Lattice parameter a and maximum atomic spin moment of crystals of space group Aea2

Calculations with PBE+U in VASP 6.6.1 gave the lattice parameter a and maximum atomic spin moment listed here for 9 crystals of space group Aea2. The mean atomic mass is taken from the formula rather than from the calculations.

\begin{tabular}{lrrr}
\hline
crystal & a (Å) & max. spin moment of an atom (μB) & mean atomic mass (u) \\
\hline
Na2Li3MnO4 & 4.93 & 3.77 & 19 \\
SrTa2Cr2O9 & 5.56 & 2.99 & 50 \\
CaNb2Cr2O9 & 5.48 & 2.98 & 34 \\
Cr2MoO6 & 5.39 & 2.96 & 33 \\
Sr3NbCoO7 & 5.54 & 2.94 & 44 \\
Sr3TaCoO7 & 5.59 & 2.94 & 51 \\
Sr3VCoO7 & 5.45 & 2.89 & 40 \\
BaSrNiF6 & 5.96 & 1.81 & 44 \\
Ba2Tl2NiO6 & 5.73 & 1.71 & 76 \\
\hline
\end{tabular}

A larger maximum atomic spin moment is, as a rule, accompanied by a smaller lattice parameter a. Compare SrTa2Cr2O9 and Sr3VCoO7: the maximum atomic spin moment is 2.99 μB for SrTa2Cr2O9 and 2.89 μB for Sr3VCoO7, while the lattice parameter a is 5.56 Å and 5.45 Å. So the crystal with the larger maximum atomic spin moment here has the larger lattice parameter a. Of all entries, Na2Li3MnO4 has the largest maximum atomic spin moment (3.77 μB) and Ba2Tl2NiO6 the smallest (1.71 μB).